## Calculated density of states near the Fermi level, Fermi velocity and density of crystals of space group F-43m

We calculate the density of states near the Fermi level, Fermi velocity and density of 14 crystals of space group F-43m with PBE, using VASP, and collect the results in the table below.

```
crystal   DOS within 0.2 eV of the Fermi level (states/eV per atom)  mean Fermi velocity (×10⁵ m/s)  density (g/cm³)
ZrHfAlPd                                                        1.6                            2.17             9.02
ZrHfAlPt                                                        1.6                            2.34            11.21
LiNiRhBi                                                        0.9                            3.49            10.08
VFeIrGe                                                         0.8                            1.93            11.56
TiCu2Ir                                                         0.7                            3.78            11.06
NiAu2Sn                                                         0.6                            6.11            13.62
VFeCoSi                                                         0.5                            1.98             7.14
InNiCuAg                                                        0.5                            8.00             9.24
AlCu2Ru                                                         0.4                            4.96             8.17
LiMgCdPd                                                        0.4                            9.27             6.01
Li2GaRh                                                         0.3                            7.65             5.75
LiMgAuPd                                                        0.3                            8.39             8.54
Na2CdPb                                                         0.2                            6.87             5.74
CaLiAlHg                                                        0.2                            5.03             5.54
```

Among the crystals, NiAu2Sn reaches the highest density with 13.62 g/cm³, while CaLiAlHg shows the lowest density with 5.54 g/cm³. Sorting by density of states near the Fermi level, we find that the density mostly rises along with it. A case that does not fit is the comparison of ZrHfAlPd (density of states near the Fermi level 1.6 states/eV per atom, density 9.02 g/cm³) with NiAu2Sn (density of states near the Fermi level 0.6 states/eV per atom, density 13.62 g/cm³), where the higher density of states near the Fermi level is accompanied by a lower density. The 3 crystals that contain nickel have a mean density of 10.98 g/cm³, and the others have one of 8.16 g/cm³. Calculations with PBE usually give slightly larger volumes than measurements, and hence slightly lower densities.